For 9 crystals of space group I-4m2, the volume per atom and effective electron mass were computed with SCAN, using VASP 6.6.1. The results are given in the table.

```
crystal   volume per atom (Å³)  electron mass (mₑ)
ZrGeO4                  12.449               0.590
Mg4CdO5                 12.560               0.404
KAlF4                   14.903               0.577
KGaF4                   15.346               0.659
KInF4                   16.359               0.709
Al2BAsP2                17.996               0.342
CsGaF4                  19.381               0.599
CsScF4                  20.250               2.829
Al2InSb3                30.997               0.064
```

For this set of crystals, the effective electron mass does not follow the volume per atom in any obvious way. If we separate out the 3 crystals that contain aluminium, their mean volume per atom comes to 21.299 Å³, against 16.058 Å³ for the rest.